Volume per atom, Fermi velocity and lattice parameter c of crystals of the WC type

Calculations with LDA in CP2K were carried out for 7 crystals of the WC type. The table lists the resulting volume per atom, Fermi velocity and lattice parameter c. The mean atomic mass was not a result of the calculations. It followed from the chemical formula.

| crystal | volume per atom (Å³) | mean Fermi velocity (×10⁵ m/s) | c (Å) | mean atomic mass (u) |
|---|---|---|---|---|
| PbBi | 29.30 | 11.875 | 5.891 | 208.1 |
| PbSb | 27.49 | 11.718 | 5.779 | 164.5 |
| PbAs | 23.51 | 9.879 | 5.227 | 141.1 |
| NiCu | 10.52 | 4.099 | 4.071 | 61.1 |
| FeCo | 9.63 | 2.646 | 3.842 | 57.4 |
| GaP | 16.79 | 10.852 | 3.114 | 50.3 |
| TiC | 10.22 | 2.942 | 2.663 | 29.9 |

PbBi came out with the highest Fermi velocity, 11.875 ×10⁵ m/s. At the other end, FeCo gave 2.646 ×10⁵ m/s. In most cases, the crystals with the larger volume per atom also showed the higher Fermi velocity. Against the tendency, PbAs shows a larger volume per atom than GaP (23.51 Å³ vs. 16.79 Å³), while its Fermi velocity is lower (9.879 ×10⁵ m/s vs. 10.852 ×10⁵ m/s).